## Crystals that contain cadmium: maximum atomic spin moments

Given: the maximum atomic spin moments of 16 crystals that contain cadmium, as calculated with r2SCAN in the unnamed plane-wave code. All crystal structures had first been relaxed with PBE. The mean atomic mass follows directly from the formula and is not a calculated value.

| crystal | max. spin moment of an atom (μB) | mean atomic mass (u) |
|---|---|---|
| SrVCdO4 (I4mm) | 0.796 | 45 |
| GdCdHgPt (F-43m) | 7.104 | 166 |
| CdNi3Ge4O8 (Pm) | 1.614 | 44 |
| Eu3CdO4 (Pm-3m) | 6.613 | 79 |
| ZnCdCu2F8 (Cmme) | 0.769 | 38 |
| CrCd2FePt2 (R3m) | 3.618 | 120 |
| ZnCdCu2F8 (Cccm) | 0.769 | 38 |
| Mn3CdTe4 (P-3m1) | 4.425 | 98 |
| CaCdCoAs2 (I-4m2) | 1.958 | 72 |
| Cd3CuO4 (C2/m) | 0.649 | 58 |
| MgCd2CoO4 (P3m1) | 2.447 | 47 |
| VCrCd2Pt2 (Cm) | 3.604 | 120 |
| MnCrCd2Pt2 (Cm) | 4.221 | 120 |
| CrCd2Pt2Ru (R3m) | 3.608 | 128 |
| CdCo3O4 (P3m1) | 2.463 | 44 |
| V3Cd8Pd (P4/mmm) | 2.894 | 97 |

As a tendency, the maximum atomic spin moment is larger where the mean atomic mass is higher. The tendency does not hold for VCrCd2Pt2 against Eu3CdO4. With a mean atomic mass of 120 u against 79 u, VCrCd2Pt2 still has a maximum atomic spin moment of 3.604 μB, which is smaller than the 6.613 μB of Eu3CdO4. Averaged over the 3 crystals that contain copper, the maximum atomic spin moment is 0.729 μB, against 3.490 μB for the others.